The table below lists the elastic constant C13, elastic constant C12 and Young's modulus of 14 crystals of three elements, all calculated with SevenNet-l3i5 in SevenNet 0.13.0.

| crystal | C13 (GPa) | C12 (GPa) | Young's modulus (GPa) |
|---|---|---|---|
| Ta2Nb3N5 (P-6m2) | 152.49 | 249 | 477.00 |
| Co2PdPt (P4mm) | 137.51 | 67 | 200.47 |
| AlCuRh2 (P4/mmm) | 153.61 | 86 | 199.03 |
| ScGa3O6 (R3) | 110.35 | 157 | 194.12 |
| NbVC2 (P-6m2) | 37.63 | 329 | 186.77 |
| Zn2CuO3 (I4/mmm) | 154.82 | 116 | 137.11 |
| In2CO (P-6m2) | 70.61 | 107 | 115.59 |
| Al3NiRu (I4mm) | 117.28 | 133 | 113.10 |
| La2CoO4 (I4/mmm) | 96.25 | 78 | 104.29 |
| Ca4ZrO6 (R-3c) | 44.26 | 68 | 100.80 |
| Rh3Ge2Se2 (R-3m) | 40.29 | 55 | 79.53 |
| Zn5TeS4 (I-4m2) | 54.47 | 36 | 63.56 |
| CoNiGe4 (R-3m) | 97.16 | 99 | 54.38 |
| In2SbAs (P-4m2) | 32.91 | 25 | 42.82 |

As a rule, though not without exceptions, a higher elastic constant C13 goes together with a higher Young's modulus in this table. CoNiGe4 and NbVC2 go against this tendency. CoNiGe4 has the higher elastic constant C13 (97.16 GPa against 37.63 GPa), yet its Young's modulus is lower: 54.38 GPa against 186.77 GPa. Of all the crystals in the table, Ta2Nb3N5 has the highest Young's modulus, 477.00 GPa, and In2SbAs the lowest, 42.82 GPa.